For 13 crystals of the Cu3Au type, elastic constant C12 and formation energy were computed using PBE in VASP 6.6.1, and the results are collected below.

| crystal | C12 (GPa) | formation energy (eV/atom) |
|---|---|---|
| ScPd3 | 118.7 | -0.840 |
| NbRh3 | 179.7 | -0.536 |
| MgPd3 | 117.2 | -0.472 |
| LiPd3 | 106.8 | -0.267 |
| GdTl3 | 36.3 | -0.250 |
| Al3Co | 88.1 | -0.216 |
| Rh3Ge | 200.6 | -0.199 |
| Cu3Pd | 128.3 | -0.100 |
| Fe3Pt | 168.5 | -0.072 |
| NiPt3 | 191.4 | -0.068 |
| AlMo3 | 222.9 | 0.066 |
| NbCd3 | 73.3 | 0.134 |
| Cd3Mo | 84.9 | 0.353 |

The formation energy ranges from -0.840 eV/atom for ScPd3 to 0.353 eV/atom for Cd3Mo. For these entries, formation energy and elastic constant C12 appear unrelated.